This table covers 8 sheets that contain tellurium. Their mean nearest-neighbour distance, interlayer binding energy, band gap and layer spacing were calculated in VASP 6.6.1 at the r2SCAN+D3(BJ) level.

<table>
<tr><th>crystal</th><th>form</th><th>mean nearest-neighbour distance (Å)</th><th>binding energy of the two layers (J/m²)</th><th>band gap (eV)</th><th>layer spacing (Å)</th></tr>
<tr><td>Bi2Te2S</td><td>turned 180°, Te over Te</td><td>3.0146</td><td>0.18</td><td>1.06</td><td>11.0772</td></tr>
<tr><td>Ga2TeSe</td><td>parallel, Se over a hollow</td><td>2.4964</td><td>0.25</td><td>1.36</td><td>8.2755</td></tr>
<tr><td>MoTeS</td><td>parallel, Te over S</td><td>2.5193</td><td>0.30</td><td>0.00</td><td>7.2057</td></tr>
<tr><td>Bi2Te2Se</td><td>turned 180°, Te over Te</td><td>3.0176</td><td>0.31</td><td>0.85</td><td>10.3403</td></tr>
<tr><td>BiSbTe2S</td><td>turned 180°, Te over Te</td><td>2.9253</td><td>0.31</td><td>0.70</td><td>10.1368</td></tr>
<tr><td>BiSbTeSe2</td><td>parallel, Se over Te</td><td>2.8980</td><td>0.32</td><td>0.93</td><td>9.9162</td></tr>
<tr><td>Ti2PTe2</td><td>turned 180°, Te over P</td><td>2.5920</td><td>0.45</td><td>0.00</td><td>9.6645</td></tr>
<tr><td>NbTeSe</td><td>parallel, Se over Nb</td><td>2.6646</td><td>0.46</td><td>0.00</td><td>6.6582</td></tr>
</table>

Averaged over the 4 entries that contain bismuth, the band gap is 0.89 eV. For the rest it is 0.34 eV. Across the table, interlayer binding energy and band gap mostly move in opposite directions, a higher interlayer binding energy usually meaning a smaller band gap. Despite an interlayer binding energy of 0.32 J/m², higher than the 0.30 J/m² of MoTeS, BiSbTeSe2 has a band gap of 0.93 eV, which is larger than the 0.00 eV of MoTeS.